Here we list 8 point defects in crystals that contain selenium together with their gap between filled and empty levels and maximum atomic spin moment. The values are results of r2SCAN calculations that we run in the unnamed code. We take the structures from an earlier relaxation with PBEsol.

```
crystal,crystal structure,defect,gap between filled and empty levels (eV),max. spin moment of an atom (μB)
ZnCdSeS,Pmm2,"Mn-doped, +0.75% biaxial strain in the (100) plane, cell of 32 atoms",1.344,4.162
Al2SeS,–,"Bi-doped, sheet, cell of 32 atoms",0.739,0.218
In2SeS,–,"As-doped, sheet, cell of 32 atoms",0.493,0.257
Mg2SeS,C2/m,"P-doped, −2.4% biaxial strain in the (11-20) plane, cell of 36 atoms",0.337,0.346
ZnCr2Se2O2,Cm,"P-doped, cell of 28 atoms",0.141,2.546
Zn6Se5S,P3m1,"Zn interstitial, cell of 49 atoms",0.067,0.000
ZnSe2O5,Pbcn,"Se vacancy, cell of 31 atoms",0.000,1.081
MnBi2Se4,C2/m,"Mn-on-Bi antisite (6-fold site), cell of 28 atoms",0.000,4.286
```

For the 5 crystals that contain sulfur, the mean gap between filled and empty levels is 0.596 eV. For all others it is 0.047 eV. We find no clear link between gap between filled and empty levels and maximum atomic spin moment in these data.